**Summary of work function, density of states near the Fermi level and net spin moment per atom for films that contain cobalt**

The work function, density of states near the Fermi level and net spin moment per atom of 20 films that contain cobalt were calculated with GPAW at the PBEsol level and are collected in the table. The geometries used here come from an earlier relaxation with PBE.

| crystal | crystal structure | film | work function (eV) | DOS within 0.2 eV of the Fermi level (states/eV per atom) | net moment per atom (μB) |
|---|---|---|---|---|---|
| CoCu2(110) | fluorite | 3.9 Å | 3.85 | 1.58 | 0.671 |
| Co2Rh(010) | Immm | 3.6 Å | 4.63 | 1.54 | 1.651 |
| CoRh(11-20) | WC type | 5.3 Å | 4.63 | 1.36 | 1.484 |
| CoPt(11-20) | R-3m | 5.4 Å | 4.99 | 1.31 | 1.170 |
| Co2Pd3(001) | – | 10 Å, Co at the surface | 4.54 | 1.30 | 0.997 |
| AlCo2Pt(110) | – | 8 Å, Pt at the surface | 5.01 | 1.30 | 0.763 |
| Fe3Co5W2(010) | – | 10 Å, W at the surface | 4.92 | 1.24 | 1.321 |
| VCo2Sn(110) | Heusler | 4.3 Å | 4.62 | 1.20 | 0.060 |
| CoCu(11-20) | WC type | 7.5 Å | 3.95 | 1.12 | 0.856 |
| AlCo(11-20) | R-3m | 5.4 Å | 4.22 | 1.03 | 0.388 |
| Co2Ir(0001) | – | 12 Å, Ir at the surface | 5.54 | 1.02 | 1.192 |
| Co4Rh(10-10) | – | 11 Å, Rh at the surface | 4.97 | 1.02 | 1.505 |
| CoAu4(311) | – | 12 Å, Co at the surface | 5.25 | 1.00 | 0.409 |
| Al3Co5Cu5Sn2(100) | – | 7 Å, Sn at the surface | 4.46 | 0.92 | 0.152 |
| Fe3Co2(0001) | – | 8 Å, Co at the surface | 3.68 | 0.91 | 2.293 |
| Fe3CoPt(0001) | – | 8 Å, Pt at the surface | 4.98 | 0.90 | 2.074 |
| HfCoSi(110) | – | 8 Å, Co at the surface | 3.85 | 0.77 | 0.000 |
| FeCo(110) | CsCl type | 10.0 Å | 4.22 | 0.76 | 2.245 |
| HfGa2Co3(110) | – | 12 Å, Hf at the surface | 4.22 | 0.65 | 0.000 |
| Al2CoNi(110) | P4/mmm | 8.2 Å | 4.89 | 0.57 | 0.033 |

In this table there is no clear relation between net spin moment per atom and density of states near the Fermi level.